Results: formation energy and lattice parameter a for crystals of space group R32

I ran rVV10 calculations in the unnamed code for 6 crystals of space group R32 and collected their formation energy and lattice parameter a in the table below. The mean atomic mass column comes straight from the formula, not from the calculations.

| crystal | mean atomic mass (u) | formation energy (eV/atom) | a (Å) |
|---|---|---|---|
| ScB2N3 | 18.10 | -0.917 | 4.610 |
| Ta3CN2 | 97.15 | -0.875 | 5.201 |
| AlB2N3 | 15.10 | -0.865 | 4.717 |
| B6PN5 | 13.82 | -0.854 | 4.581 |
| B6AsN5 | 17.48 | -0.685 | 4.632 |
| B6SbN5 | 21.39 | -0.330 | 4.752 |

I see no clear relation between formation energy and mean atomic mass in this table. For Ta3CN2 I get a formation energy of -0.875 eV/atom and for AlB2N3 one of -0.865 eV/atom, so nearly the same. Their mean atomic masses, 97.15 u and 15.10 u, are clearly apart.